**Values of volume per atom, birefringence and Young's modulus obtained for crystals that contain indium**

Using VASP with PBEsol, the volume per atom, birefringence and Young's modulus were computed for 10 crystals that contain indium. The table below summarises the results. Not all of these crystals were necessarily accessible in practice. The calculations did not address this, and some structures were purely hypothetical.

```
crystal	volume per atom (Å³)	birefringence, extraordinary less ordinary index	Young's modulus (GPa)
ScAl2InN4 (R-3m)	10.090	0.03	363.6
AlIn2Si3C3N3 (P31m)	11.791	0.09	281.8
MgIn2O4 (spinel)	12.816	0.00	156.2
HfInAu (half-Heusler)	21.652	0.00	152.0
ScAl2InN4 (I-4)	12.458	-0.05	186.1
ScGaIn2O6 (P-6m2)	12.190	0.00	177.2
AlIn2F9 (P-3m1)	15.589	0.00	113.1
Sc2AlInO6 (R3)	10.998	-0.06	214.1
LuGa2InO6 (P-3m1)	11.644	0.00	207.3
Cs2InAgF6 (Fm-3m)	18.306	0.00	38.0
```

The table showed a tendency for the Young's modulus to be lower in crystals where the volume per atom was larger. This tendency did not hold for AlIn2Si3C3N3 and Sc2AlInO6. Although AlIn2Si3C3N3 had the larger volume per atom (11.791 Å³ against 10.998 Å³), its Young's modulus of 281.8 GPa was higher than the 214.1 GPa of Sc2AlInO6. Of the crystals in the table, ScAl2InN4 (R-3m) had the highest Young's modulus, at 363.6 GPa, and Cs2InAgF6 the lowest, at 38.0 GPa. Averaged over the 3 crystals that contain nitrogen, the Young's modulus was 277.2 GPa, and over the remaining ones 151.1 GPa.